**Crystals of space group Cm: minimum direct gaps**

This table brings together 18 crystals of space group Cm and reports their minimum direct gaps, which we compute with LDA in CP2K. All calculations start from structures that PBE had already relaxed. The mean atomic mass in the table follows from the formula and not from the calculations.

```
crystal     minimum direct gap (eV)  mean atomic mass (u)
ScB2N3                         0.50                  18.1
TiSiC2                         0.95                  25.0
Si7SnC8                        1.75                  25.7
Si11Sn                         0.36                  35.6
AlGa2InO6                      1.91                  37.7
Al3GaIn2N6                     1.55                  38.7
YAlGa2N4                       1.91                  38.9
ScAlIn2O6                      2.07                  39.8
MgZn2CdO4                      0.67                  41.4
Cd4B3SbO10                     2.53                  42.4
ScAl3In4N8                     0.99                  43.6
Zn4CdGeO6                      1.29                  45.2
YAl3In4N8                      0.89                  46.3
GaInO3                         0.99                  46.5
SiGe                           1.02                  50.4
Si7Ge8Sn                       0.42                  56.0
Zn4TeSeS2                      0.71                  66.5
Ge5Te3SeS                      0.65                  85.7
```

Of all entries, Cd4B3SbO10 shows the largest minimum direct gap (2.53 eV), while Si11Sn shows the smallest (0.36 eV). We find no clear connection between the minimum direct gap and the mean atomic mass among these crystals. Averaged over the 6 crystals that contain oxygen, the minimum direct gap comes to 1.58 eV, compared with 0.97 eV for the rest.